Listed below are 14 crystals that contain magnesium together with their mean nearest-neighbour distance and density. These quantities were computed with PET-OMAD-S, and the calculations were run in UPET 0.3.1. The mean atomic mass requires no calculation of the crystal, since it is fixed by the chemical formula.

```
crystal             mean atomic mass (u)  mean nearest-neighbour distance (Å)  density (g/cm³)
Mg4Te3Se (P3m1)                       70                                 2.70              3.7
MgZnSi2O6 (Cm)                        24                                 1.71              3.9
MgHfP2 (R-3m)                         66                                 2.62              6.0
Mg4AlInB12 (Immm)                     20                                 2.00              3.6
LiMg2Hg (Heusler)                     64                                 2.90              5.6
MgS (P4_2/mnm)                        28                                 2.43              2.0
Mg3Sb2As4 (P-43m)                     68                                 2.72              4.1
MgMoN2 (P3m1)                         37                                 2.11              6.3
MgCdAg2 (P4/mmm)                      88                                 2.89              8.2
MgZn2CdS4 (R3m)                       49                                 2.36              3.8
MgTiH3 (Cmcm)                         15                                 1.88              2.8
MgAg2SnTe4 (I-42m)                   109                                 2.76              5.5
Mg2ZnAg (Heusler)                     55                                 2.83              5.3
MgPbBi2 (P4/mmm)                     162                                 3.27              9.6
```

The mean nearest-neighbour distance and the mean atomic mass vary largely in the same direction: a larger mean nearest-neighbour distance usually coincides with a higher mean atomic mass. A counterexample is provided by LiMg2Hg and Mg4Te3Se. With a mean nearest-neighbour distance of 2.90 Å, LiMg2Hg exceeds the 2.70 Å of Mg4Te3Se in this respect, yet its mean atomic mass is lower: 64 u, as opposed to 70 u for Mg4Te3Se.